Calculated maximum atomic spin moments for crystals that contain iridium

The table lists the maximum atomic spin moments of 7 crystals that contain iridium, calculated with r2SCAN in VASP. The mean atomic mass is not a calculated result. It follows directly from the formula.

```
crystal,structure,max. spin moment of an atom (μB),mean atomic mass (u)
Li7Mn4IrO12,C2,3.648,27
CoNi2Ir3Si3,P3m1,1.407,93
Co6PtRh4Ir,P1,2.132,96
NbIr2MoSi2,Pmc2_1,0.691,105
TaIr2MoSi2,Pmn2_1,0.812,120
IrRu,CsCl type,1.413,147
FeIr7,Fm-3m,3.458,175
```

The maximum atomic spin moment ranges from 0.691 μB for NbIr2MoSi2 to 3.648 μB for Li7Mn4IrO12. No clear trend links the mean atomic mass to the maximum atomic spin moment across these crystals. These results say nothing about whether each crystal can actually be made, and some are known only from calculations.